We run PBEsol calculations in the unnamed code on 10 crystals that contain yttrium and collect their shortest interatomic distance and volume per atom in the table below.

| crystal | shortest distance (Å) | volume per atom (Å³) |
|---|---|---|
| YNi2B2C (I4/mmm) | 1.492 | 10.55 |
| YB12 (Fm-3m) | 1.712 | 7.98 |
| YLuO3 (cubic perovskite) | 2.112 | 15.07 |
| YGa2 (P6/mmm) | 2.406 | 20.19 |
| YCo2 (cubic Laves) | 2.493 | 14.61 |
| YAl3 (R-3m) | 2.726 | 18.99 |
| YPd3 (Cu3Au type) | 2.869 | 16.69 |
| YSi (rock salt) | 2.872 | 23.68 |
| Y5Ge3 (P6_3/mcm) | 2.900 | 24.32 |
| YCu (CsCl type) | 2.966 | 20.14 |

The table shows a clear tendency. Crystals whose shortest interatomic distance is larger mostly have a volume per atom that is larger too. YPd3 breaks this: its shortest interatomic distance is 2.869 Å against 2.406 Å for YGa2, so it has the larger shortest interatomic distance, yet its volume per atom of 16.69 Å³ is smaller than the 20.19 Å³ of YGa2. With 2.869 Å for YPd3 and 2.872 Å for YSi, the shortest interatomic distance barely differs, yet we get 16.69 Å³ and 23.68 Å³ for the volume per atom. The volume per atom runs from 7.98 Å³ for YB12 up to 24.32 Å³ for Y5Ge3.